Calculated values of the mean nearest-neighbour distance and density are reported for 11 crystals that contain tungsten. SIESTA 5.4.2 was used throughout, with optB88-vdW as the method. The values of the mean atomic mass follow from the formula of each crystal and are not computed quantities.

```
crystal      structure  mean atomic mass (u)  mean nearest-neighbour distance (Å)  density (g/cm³)
Ta3W5             Pmmm                   183                                2.781            18.05
NiW3        Cu3Au type                   153                                2.758            17.08
WTe2               R3m                   146                                2.771             9.04
NbWTe4           P-6m2                   131                                2.803             8.00
WTeSe            P-6m2                   130                                2.672             9.08
Nb2W2Te7Se          Pm                   127                                2.765             7.92
TaNb2Al2W3          C2                   122                                2.621            12.14
PtWSe4            P2/m                   116                                2.571             8.46
W2Se3S          Pmn2_1                   106                                2.530             8.46
WSeO             P-6m2                    93                                2.336             9.70
AlAgW2O8          P2/c                    53                                1.885             7.40
```

A tendency for the mean atomic mass to be higher in crystals whose mean nearest-neighbour distance is larger can be seen in the table. Contrary to this tendency, NbWTe4 has a larger mean nearest-neighbour distance than NiW3 (2.803 Å against 2.758 Å), while its mean atomic mass is lower (131 u against 153 u).

Among the crystals considered, NbWTe4 has the largest mean nearest-neighbour distance, at 2.803 Å, while the smallest mean nearest-neighbour distance, 1.885 Å, is obtained for AlAgW2O8. Although Ta3W5 and Nb2W2Te7Se have nearly equal values of the mean nearest-neighbour distance, 2.781 Å and 2.765 Å, the mean atomic mass is 183 u for Ta3W5 and 127 u for Nb2W2Te7Se.